Data brief: mean nearest-neighbour distance and surface energy of films with (100) faces

Using VASP 6.6.1, PBEsol calculations were carried out for 17 films with (100) faces. The table holds their calculated mean nearest-neighbour distance and surface energy.

| crystal | crystal structure | film | mean nearest-neighbour distance (Å) | surface energy (J/m²) |
|---|---|---|---|---|
| Nb2O5(100) | C2/m | 6.4 Å | 1.872 | 0.7 |
| TiWO4(100) | Pmn2_1 | 8.5 Å | 1.878 | 1.4 |
| LiCuO2(100) | C2/m | 7.5 Å | 1.886 | 0.3 |
| MoO2(100) | P4_2/mnm | 4.6 Å | 1.893 | 1.3 |
| V3B2(100) | P4/mbm | 5.7 Å | 2.016 | 4.3 |
| TaWN2(100) | Imm2 | 4.3 Å | 2.091 | 2.9 |
| RuS2(100) | Pnnm | 6.8 Å | 2.176 | 2.0 |
| YSc2InN4(100) | I-4m2 | 9.3 Å | 2.211 | 1.0 |
| Re2SiGe(100) | P2_1 | 4.8 Å | 2.446 | 1.8 |
| ZnCu2(100) | I4/mmm | 6.6 Å | 2.464 | 1.7 |
| AlGa2In2As5(100) | Imm2 | 6.2 Å | 2.502 | 0.7 |
| Ni2Ir3(100) | C2/m | 11.3 Å | 2.535 | 3.0 |
| Ga3Sb2As(100) | I-4m2 | 10.6 Å | 2.544 | 0.6 |
| Cd5TeSe2S2(100) | Imm2 | 6.4 Å | 2.546 | 0.4 |
| IrW(100) | Pmma | 6.7 Å | 2.654 | 3.1 |
| InAu2Sb(100) | Pmmn | 8.7 Å | 2.753 | 0.8 |
| La2Bi(100) | I4/mmm | 9.3 Å | 3.268 | 0.9 |

Sorting by the mean nearest-neighbour distance did not bring the surface energy into any clear order here.